For 8 crystals of three elements we calculated the mean nearest-neighbour distance, band gap and minimum optical phonon frequency with rev-vdW-DF2, using VASP, and the results are collected in the table below.

<table>
<tr><th>crystal</th><th>mean nearest-neighbour distance (Å)</th><th>band gap (eV)</th><th>min. optical phonon at Γ (cm⁻¹)</th></tr>
<tr><td>InAuPd2 (P4/mmm)</td><td>2.8414</td><td>0.00</td><td>95.78</td></tr>
<tr><td>HfTaTe4 (P2/m)</td><td>2.8269</td><td>0.00</td><td>69.78</td></tr>
<tr><td>ScSiTe3 (P-31m)</td><td>2.5739</td><td>0.47</td><td>54.82</td></tr>
<tr><td>WSnSe4 (P-6m2)</td><td>2.6582</td><td>0.00</td><td>20.94</td></tr>
<tr><td>BAsN2 (R3m)</td><td>1.7180</td><td>1.34</td><td>10.68</td></tr>
<tr><td>LiPO3 (R3m)</td><td>1.5618</td><td>3.08</td><td>-53.21</td></tr>
<tr><td>NaAuSe (P4/nmm)</td><td>2.8144</td><td>0.00</td><td>-58.26</td></tr>
<tr><td>MgGeO3 (P4mm)</td><td>1.8676</td><td>1.29</td><td>-68.35</td></tr>
</table>

There is a general tendency for the mean nearest-neighbour distance to be smaller where the band gap is larger.

In the phonon table, negative frequencies stand for imaginary ones, and an imaginary frequency means that the structure is not stable in this form.